Calculations with PET-OMAD-S in UPET give the formation energy, minimum optical phonon frequency and maximum zone-centre phonon frequency without LO shift of the 11 crystals that contain carbon shown in the table.

| crystal | formation energy (eV/atom) | min. optical phonon at Γ (cm⁻¹) | max. phonon at Γ, no LO shift (cm⁻¹) |
|---|---|---|---|
| TiMoCN (P4/mmm) | -0.76 | 122.7 | 619 |
| ZrTa3Si4C8 (I-4m2) | 0.10 | 89.8 | 770 |
| GePb2C (Pmn2_1) | 0.96 | 29.7 | 469 |
| Si3Ge2PbC2 (Cm) | 0.26 | -53.2 | 863 |
| Ta2V3MoC6 (P3m1) | -0.46 | 68.2 | 708 |
| Ge3C (Pmn2_1) | 0.40 | 66.8 | 620 |
| Si7SnC8 (Pm) | -0.08 | 118.6 | 900 |
| TaW3CN3 (Cm) | -0.17 | 63.6 | 741 |
| SrCN2 (R-3m) | -0.91 | 204.3 | 2011 |
| GePb3C2 (Cmc2_1) | 1.19 | -26.4 | 518 |
| TiTa2Nb2C5 (Cm) | -0.75 | 109.1 | 685 |

Formation energy and minimum optical phonon frequency tend to move in opposite directions, a higher formation energy mostly going with a lower minimum optical phonon frequency. ZrTa3Si4C8 departs from this: its formation energy is higher than that of TaW3CN3 (0.10 eV/atom against -0.17 eV/atom), yet its minimum optical phonon frequency is higher (89.8 cm⁻¹ against 63.6 cm⁻¹). The tendency likewise fails for GePb2C and Si3Ge2PbC2, since GePb2C combines the higher formation energy, 0.96 eV/atom against 0.26 eV/atom, with a higher minimum optical phonon frequency, 29.7 cm⁻¹ against -53.2 cm⁻¹. GePb3C2 has the highest formation energy in the table, at 1.19 eV/atom, and SrCN2 the lowest, at -0.91 eV/atom.

The table reports imaginary phonon frequencies with a negative sign. A structure with such a frequency is not stable in the form considered.